### Films with (110) faces: calculated mean nearest-neighbour distance, density of states near the Fermi level and surface energy

Below are the mean nearest-neighbour distance, density of states near the Fermi level and surface energy for 20 films with (110) faces. All values come from LDA calculations that I ran in SIESTA.

| crystal | crystal structure | film | mean nearest-neighbour distance (Å) | DOS within 0.2 eV of the Fermi level (states/eV per atom) | surface energy (J/m²) |
|---|---|---|---|---|---|
| MnPtSb(110) | half-Heusler | 11.0 Å | 2.59 | 0.330 | 1.4 |
| Cu(110) | fcc | 8.8 Å | 2.43 | 0.270 | 2.5 |
| GeSnSb2(110) | I-42d | 8.6 Å | 2.83 | 0.432 | 0.5 |
| NbC(110) | zinc blende | 6.8 Å | 2.02 | 0.335 | 2.4 |
| NiAs2(110) | fluorite | 8.3 Å | 2.39 | 0.455 | 0.9 |
| Fe2PdPt(110) | Pmmm | 8.7 Å | 2.57 | 0.949 | 2.4 |
| Al2PtRh(110) | P4/mmm | 4.4 Å | 2.54 | 0.504 | 1.9 |
| ScSb(110) | rock salt | 10.2 Å | 2.84 | 0.377 | 1.3 |
| HfN(110) | rock salt | 11.3 Å | 2.17 | 0.405 | 3.4 |
| CdCoIrSi(110) | P4mm | 4.0 Å | 2.37 | 1.225 | 2.2 |
| NiSi(110) | P2_13 | 9.5 Å | 2.28 | 0.402 | 1.5 |
| MnNiSb(110) | half-Heusler | 8.2 Å | 2.43 | 0.461 | 1.7 |
| Sn(110) | fcc | 5.1 Å | 3.13 | 0.673 | 0.5 |
| MgAu(110) | CsCl type | 4.6 Å | 2.77 | 0.438 | 1.3 |
| FeNi(110) | P4/mmm | 7.0 Å | 2.39 | 1.050 | 3.4 |
| HfTaC2(110) | P4/mmm | 9.0 Å | 2.17 | 0.206 | 2.0 |
| NbO(110) | Pm-3m | 4.0 Å | 1.98 | 0.804 | 3.3 |
| ZrTiSi2(110) | Pmn2_1 | 9.7 Å | 2.49 | 0.555 | 2.3 |
| FeSi2(110) | fluorite | 5.7 Å | 2.27 | 0.681 | 2.0 |
| ZnCdPt2(110) | P4/mmm | 6.1 Å | 2.62 | 0.283 | 2.0 |

CdCoIrSi(110) has the highest density of states near the Fermi level in the table, at 1.225 states/eV per atom, and HfTaC2(110) the lowest density of states near the Fermi level, at 0.206 states/eV per atom. Within this table, the surface energy does not follow the density of states near the Fermi level in either direction. The density of states near the Fermi level of Sn(110), 0.673 states/eV per atom, is close to that of FeSi2(110), 0.681 states/eV per atom. Their surface energies are not close: 0.5 J/m² for Sn(110) and 2.0 J/m² for FeSi2(110).